For 15 crystals of space group P1, the band gaps were calculated in GPAW with PBE, and the table collects the results. The mean atomic mass was derived from the formula rather than computed.

| crystal | band gap (eV) | mean atomic mass (u) |
|---|---|---|
| ZrHfSi2O8 | 4.974 | 38 |
| ZrHf2TiO8 | 3.185 | 52 |
| Al5InWO12 | 2.906 | 33 |
| YScNb2O8 | 2.807 | 37 |
| ZrHfTi2O8 | 2.583 | 41 |
| Na3LiFe4O8 | 1.444 | 27 |
| Al7Sb2As2P3 | 1.316 | 48 |
| GeSnSb4S8 | 1.246 | 67 |
| Al4Sb2AsP | 0.801 | 57 |
| Na3LiFe4Se8 | 0.508 | 58 |
| HgCdTe2 | 0.345 | 142 |
| AlGa3Sb2As2 | 0.000 | 79 |
| Nb8As5P3 | 0.000 | 76 |
| Ta2Nb2As3P | 0.000 | 100 |
| Rb | 0.000 | 85 |

Where the mean atomic mass was higher, the band gap was usually smaller. This did not hold for ZrHf2TiO8 and Na3LiFe4O8. ZrHf2TiO8 had a higher mean atomic mass (52 u, against 27 u for Na3LiFe4O8), and yet its band gap was larger: 3.185 eV against 1.444 eV.